Using AM05 in VASP 6.6.1, we computed the longitudinal speed of sound, density and Debye temperature of 6 crystals of two elements. The table summarizes what came out.

```
crystal    structure  longitudinal speed of sound (km/s)  density (g/cm³)  elastic Debye temperature (K)
TiN        rock salt                                10.1            5.521                            941
LaB6           Pm-3m                                 8.6            4.803                            803
TiOs       CsCl type                                 5.8           13.843                            441
NbW3           Fm-3m                                 5.3           16.743                            367
LaS        rock salt                                 5.0            5.798                            312
NaPt2    cubic Laves                                 4.3           13.160                            311
```

The Debye temperature spans a range from 311 K for NaPt2 up to 941 K for TiN. If you order the rows by longitudinal speed of sound, the Debye temperature column comes out in order as well, without a single exception.